Crystals that contain nitrogen: mean nearest-neighbour distance and formation energy

Calculations with Quantum ESPRESSO at the WC level have now been completed for 11 crystals that contain nitrogen, and the table gives their mean nearest-neighbour distance and formation energy.

```
crystal    structure  mean nearest-neighbour distance (Å)  formation energy (eV/atom)
ZrHfN2         P-6m2                                2.263                      -1.904
Ti3AlN         Pm-3m                                2.215                      -1.048
ScN        rock salt                                2.236                      -2.121
VW2N3            R32                                2.129                      -0.719
TiAlN2         P-4m2                                1.933                      -1.313
ZrNbN2        P4/mmm                                2.237                      -1.553
ZrWN          P4/nmm                                2.198                      -0.284
InN        rock salt                                2.325                       0.142
ZrWN            P3m1                                2.160                      -0.765
ScAl2B3N6       P31m                                1.655                      -0.972
Zr2Ta2CN        P3m1                                2.209                      -0.898
```

As far as this table goes, knowing the formation energy says little about the mean nearest-neighbour distance. For mean nearest-neighbour distance, the range runs from 1.655 Å for ScAl2B3N6 up to 2.325 Å for InN.